Using VASP with r2SCAN, we calculated the minimum direct gap, effective hole mass and effective electron mass of 12 crystals that contain gallium, and the results are collected in the table.

| crystal | structure | minimum direct gap (eV) | hole mass (mₑ) | electron mass (mₑ) |
|---|---|---|---|---|
| Zn4AlGaO7 | P6_3/mmc | 1.7 | 1.1 | 0.28 |
| YGa2N3 | P2_1/m | 1.5 | 0.8 | 0.26 |
| Al5GaN6 | P3m1 | 4.0 | 0.8 | 0.31 |
| AlGa4BN6 | P3m1 | 2.9 | 0.6 | 0.27 |
| Sc4GaIn3N8 | Pm | 1.7 | 0.5 | 0.26 |
| Y3Sc2GaN6 | P3m1 | 1.4 | 0.5 | 0.32 |
| Ga3AlN4 | Amm2 | 2.7 | 0.5 | 0.21 |
| Ga2CuPS2 | I-4m2 | 0.8 | 0.4 | 0.18 |
| GaInS2 | R3m | 1.5 | 0.3 | 0.26 |
| Al2GaInSbP3 | P1 | 1.1 | 0.3 | 0.17 |
| Al2GaIn2As5 | R3m | 0.6 | 0.2 | 0.06 |
| AlGa2As2N | I-4m2 | 0.4 | 0.2 | 0.08 |

Crystals with a larger minimum direct gap mostly have a larger effective hole mass as well, though not without exceptions. Ga3AlN4 and YGa2N3 run against this tendency: Ga3AlN4 has the larger minimum direct gap of the two (2.7 eV against 1.5 eV), yet its effective hole mass is smaller (0.5 mₑ against 0.8 mₑ). AlGa4BN6 is another exception: its minimum direct gap is larger than that of Zn4AlGaO7 (2.9 eV vs. 1.7 eV), yet its effective hole mass is smaller (0.6 mₑ vs. 1.1 mₑ). Splitting the table, the 7 crystals that contain nitrogen average 2.1 eV in minimum direct gap, while the others average 1.1 eV.